### A table of densities of states near the Fermi level for crystals that contain cadmium

We report the densities of states near the Fermi level of 6 crystals that contain cadmium, calculated at the PBE level with CP2K. Geometry relaxation had been carried out with PBEsol before these calculations. The mean atomic mass is not a calculated result but follows from the formula.

| crystal | mean atomic mass (u) | DOS within 0.2 eV of the Fermi level (states/eV per atom) |
|---|---|---|
| SrLi2CdH6 (P4/mmm) | 22.00 | 0.083 |
| Ga2Cd3Pt3 (Pmm2) | 132.74 | 0.324 |
| CaCd2S3 (Cmmm) | 60.18 | 0.166 |
| CdSiSb2 (P4/mmm) | 96.00 | 0.460 |
| Cd2Sn2C3 (R3m) | 71.18 | 0.205 |
| AlCd3Au3As (Pmm2) | 128.76 | 0.292 |

A higher density of states near the Fermi level mostly goes with a higher mean atomic mass, though not in every case. This does not hold for CdSiSb2 and Ga2Cd3Pt3: CdSiSb2 has the higher density of states near the Fermi level (0.460 states/eV per atom against 0.324 states/eV per atom), but its mean atomic mass is lower (96.00 u against 132.74 u). Densities of states near the Fermi level range from 0.083 states/eV per atom for SrLi2CdH6 to 0.460 states/eV per atom for CdSiSb2.